This table gives formation energy, density and volume per atom for 10 crystals that contain palladium. The values are not measured. They were calculated with PBEsol, using Quantum ESPRESSO. The mean atomic mass in the table is not a result of the calculations. It follows directly from the chemical formula.

| crystal | structure | formation energy (eV/atom) | mean atomic mass (u) | density (g/cm³) | volume per atom (Å³) |
|---|---|---|---|---|---|
| Ba2Zr2Pd3O8 | I4/mmm | −1.662 | 60.3 | 6.710 | 14.92 |
| Sc4NiPd3Sb4 | P-43m | −1.035 | 87.1 | 7.181 | 20.13 |
| ScPd3 | Cu3Au type | −0.868 | 91.1 | 9.857 | 15.34 |
| TiAlPd2 | Heusler | −0.776 | 71.9 | 8.097 | 14.75 |
| HfPdRuSi2 | I-4m2 | −0.753 | 88.4 | 9.720 | 15.11 |
| Ni3PdSi3Ge | Pm | −0.512 | 54.9 | 7.095 | 12.85 |
| In3Pd2 | P-3m1 | −0.508 | 111.5 | 9.467 | 19.55 |
| Mn2NiPd3Ge3 | Amm2 | −0.299 | 78.4 | 9.336 | 13.95 |
| InNiAuPd | P3m1 | 0.102 | 119.2 | 12.507 | 15.83 |
| Co3Cu2Pd | P3m1 | 0.111 | 68.4 | 9.807 | 11.58 |

The volume per atom and the mean atomic mass tend to rise together: a larger volume per atom usually goes with a higher mean atomic mass. Ba2Zr2Pd3O8 and Mn2NiPd3Ge3 do not follow this tendency. Ba2Zr2Pd3O8 has the larger volume per atom (14.92 Å³ against 13.95 Å³), but its mean atomic mass is lower (60.3 u against 78.4 u).